This table gives the formation energy and minimum optical phonon frequency of 13 crystals of two elements. The values come from LDA calculations run in VASP.

\begin{tabular}{lrrr}
\hline
crystal & structure & formation energy (eV/atom) & min. optical phonon at Γ (cm⁻¹) \\
\hline
Al2Cu & antifluorite & -0.2094 & 268.58 \\
FeNi & P4/mmm & -0.0311 & 213.94 \\
RuO2 & rutile & -1.4656 & 177.70 \\
SiS2 & I-42d & -0.7406 & 119.41 \\
InN & wurtzite & -0.1975 & 84.71 \\
SiGe3 & R3m & 0.0069 & 65.27 \\
Sn3N4 & P6\_3/m & 0.0237 & 54.40 \\
LiAg2 & P2/m & -0.1580 & 54.25 \\
BaS & NiAs type & -2.1504 & 53.60 \\
MoPb2 & P6\_222 & 0.6358 & 51.60 \\
BaMg2 & P6\_3/mmc & -0.1039 & 50.16 \\
GaPt2 & P-62m & -0.4791 & 47.81 \\
NaIn2 & P6\_3/mmc & -0.1620 & 32.15 \\
\hline
\end{tabular}

Among these crystals, the minimum optical phonon frequency is highest for Al2Cu (268.58 cm⁻¹). It is lowest for NaIn2 (32.15 cm⁻¹). The formation energy and the minimum optical phonon frequency show no clear relation in this table.